**Crystals of four elements: entropy at 298 K, mean nearest-neighbour distance and Grüneisen parameter**

Here we report the entropy at 298 K, mean nearest-neighbour distance and Grüneisen parameter for 10 crystals of four elements, all calculated with PET-OMAD-S using UPET 0.3.1. These results describe crystals that may or may not be made in practice, and some of them exist only on paper.

```
crystal              entropy at 298 K (J/(K·mol of atoms))  mean nearest-neighbour distance (Å)  Grüneisen parameter at 300 K
Zr3HfNi4Sn4 (P-43m)                                   32.2                                 2.62                         1.606
Mg4Ag3AuSb4 (P-43m)                                   40.5                                 2.78                         1.993
Al2InAsP2 (P3m1)                                      27.7                                 2.43                         0.459
Li2TaNbO6 (R3)                                        18.1                                 1.95                         1.304
CdHgSeS (P3m1)                                        44.0                                 2.56                         0.487
MgZn2TeSe2 (P3m1)                                     37.5                                 2.49                         0.733
Al2InSbAs2 (I-4m2)                                    33.7                                 2.54                         0.594
ZnCd2HgTe4 (P-4m2)                                    47.6                                 2.75                         0.514
SrCaW2O8 (I-4)                                        23.1                                 1.91                         1.183
LiGa2AgTe4 (I-4)                                      41.3                                 2.66                         0.914
```

The entropy at 298 K and the mean nearest-neighbour distance tend to rise together: a higher entropy at 298 K usually comes with a larger mean nearest-neighbour distance. The tendency does not hold for CdHgSeS and Mg4Ag3AuSb4. Although CdHgSeS has a higher entropy at 298 K (44.0 J/(K·mol of atoms), against 40.5 J/(K·mol of atoms) for Mg4Ag3AuSb4), its mean nearest-neighbour distance of 2.56 Å is smaller than the 2.78 Å of Mg4Ag3AuSb4. For the 3 crystals that contain tellurium, the entropy at 298 K averages 42.1 J/(K·mol of atoms), compared with 31.3 J/(K·mol of atoms) for the rest. The table's highest entropy at 298 K belongs to ZnCd2HgTe4 (47.6 J/(K·mol of atoms)), its lowest to Li2TaNbO6 (18.1 J/(K·mol of atoms)).